Using FLEUR at the LDA level, we calculated the band gaps of 16 crystals of space group P3m1 that contain phosphorus. The results are tabulated below. The geometries used here were obtained from an earlier relaxation with PBE. Unlike the other columns, the mean atomic mass requires no calculation, as it is fixed by the formula.

<table>
<tr><th>crystal</th><th>mean atomic mass (u)</th><th>band gap (eV)</th></tr>
<tr><td>In2SbP</td><td>95.59</td><td>0.0</td></tr>
<tr><td>Mg2PBr</td><td>39.87</td><td>1.6</td></tr>
<tr><td>Ga2InAs2P</td><td>72.51</td><td>0.0</td></tr>
<tr><td>AlBP2</td><td>24.93</td><td>0.4</td></tr>
<tr><td>GaSbP2</td><td>63.36</td><td>0.0</td></tr>
<tr><td>GaAlP2</td><td>39.66</td><td>1.4</td></tr>
<tr><td>GaInSbP</td><td>84.32</td><td>0.0</td></tr>
<tr><td>GaIn2P3</td><td>65.38</td><td>0.2</td></tr>
<tr><td>AlInP2</td><td>50.94</td><td>1.3</td></tr>
<tr><td>Ga2AsP</td><td>61.34</td><td>0.5</td></tr>
<tr><td>Mg2PCl</td><td>28.76</td><td>1.5</td></tr>
<tr><td>In6SbAs4P</td><td>95.11</td><td>0.0</td></tr>
<tr><td>Ga6AsP5</td><td>54.01</td><td>0.8</td></tr>
<tr><td>Mg2PI</td><td>51.62</td><td>1.9</td></tr>
<tr><td>ScAlP2</td><td>33.47</td><td>1.5</td></tr>
<tr><td>Ga3SbAsP</td><td>72.80</td><td>0.0</td></tr>
</table>

As a rule, though not in every case, the mean atomic mass is lower where the band gap is larger. Mg2PI and AlBP2 go against this tendency. Mg2PI has the larger band gap (1.9 eV against 0.4 eV), yet its mean atomic mass is higher (51.62 u against 24.93 u). The 3 crystals that contain magnesium have a mean band gap of 1.7 eV, compared with 0.5 eV for the rest.

Calculations with LDA generally give band gaps that are smaller than measured.